### Survey of electron affinity and mean nearest-neighbour distance in films that contain sodium

The table below lists the electron affinity and mean nearest-neighbour distance of 9 films that contain sodium, all calculated with PBEsol in VASP.

| crystal | crystal structure | film | electron affinity (eV) | mean nearest-neighbour distance (Å) |
|---|---|---|---|---|
| NaI(110) | rock salt | 9.0 Å | 2.424 | 3.09 |
| Na6BiSb(11-20) | P-6m2 | 13.4 Å | 3.509 | 3.08 |
| K2Na4S3(111) | – | 11 Å, K at the surface | 0.866 | 2.85 |
| NaInTeSe(100) | C2/m | 4.0 Å | 3.659 | 2.79 |
| Na2CdSnSe4(010) | C2/m | 8.0 Å | 3.915 | 2.66 |
| NaBiSeS(11-20) | R3m | 8.2 Å | 3.184 | 2.66 |
| NaBiF6(001) | Fm-3m | 4.3 Å | 6.501 | 2.05 |
| NaSbO3(11-20) | R-3 | 10.7 Å | 4.945 | 2.04 |
| NaIO4(001) | I4_1/a | 11.7 Å | 6.206 | 1.90 |

The electron affinity and the mean nearest-neighbour distance pull in opposite directions. A larger electron affinity usually means a smaller mean nearest-neighbour distance. An exception to this trend shows up with NaInTeSe(100) and NaBiSeS(11-20). Although NaInTeSe(100) has the larger electron affinity of the two (3.659 eV against 3.184 eV), its mean nearest-neighbour distance is larger, at 2.79 Å against 2.66 Å.